The table below lists the minimum direct gap, effective hole mass and mean nearest-neighbour distance of 8 crystals of space group I4mm that contain oxygen, all calculated with PBE in VASP 6.6.1. Whether all of these crystals can be made is not something calculations of this kind can show, and some exist only on paper.

| crystal | minimum direct gap (eV) | hole mass (mₑ) | mean nearest-neighbour distance (Å) |
|---|---|---|---|
| Ca4SbPO | 1.3 | 0.3 | 2.596 |
| ZnSn2PbO4 | 1.7 | 1.0 | 2.182 |
| LaScPbO4 | 2.1 | 0.9 | 2.157 |
| ZrHfPb2O6 | 2.7 | 0.6 | 2.149 |
| ZrTiGe2O6 | 2.8 | 0.7 | 1.961 |
| BaLaGaO4 | 3.2 | 1.6 | 2.182 |
| CaYScO4 | 3.6 | 1.4 | 2.074 |
| SrYGaO4 | 4.1 | 1.6 | 2.079 |

The mean nearest-neighbour distance ranges from 1.961 Å for ZrTiGe2O6 to 2.596 Å for Ca4SbPO. In these crystals, a larger minimum direct gap generally goes along with a smaller mean nearest-neighbour distance. The trend does not hold for every pair. For BaLaGaO4 the minimum direct gap is 3.2 eV, larger than the 2.7 eV of ZrHfPb2O6, but the mean nearest-neighbour distance of BaLaGaO4 is 2.182 Å, which is larger than the 2.149 Å found for ZrHfPb2O6.